Calculated mean nearest-neighbour distance and band gap for sheets that contain platinum

Let's look at 11 sheets that contain platinum. We use CP2K 2026.2 with PBE to calculate their mean nearest-neighbour distance and band gap, and the table sums them up.

```
crystal    mean nearest-neighbour distance (Å)  band gap (eV)
TaPtS4                                    2.44           0.00
PtWS4                                     2.38           0.00
TaPtSeS3                                  2.44           0.00
Pt3Te2                                    2.69           0.00
ZnPt3Se4                                  2.47           0.27
CdPt3Se4                                  2.49           0.40
HfPtS4                                    2.46           0.94
ZrPtSeS3                                  2.46           0.94
PdPt2SeS5                                 2.42           1.39
Pt4Se5S3                                  2.46           1.41
Pt3SeS5                                   2.42           1.71
```

If we split the table, the 7 crystals that contain selenium average 0.87 eV in band gap, while the rest average 0.23 eV. We find no clear link between band gap and mean nearest-neighbour distance across this table.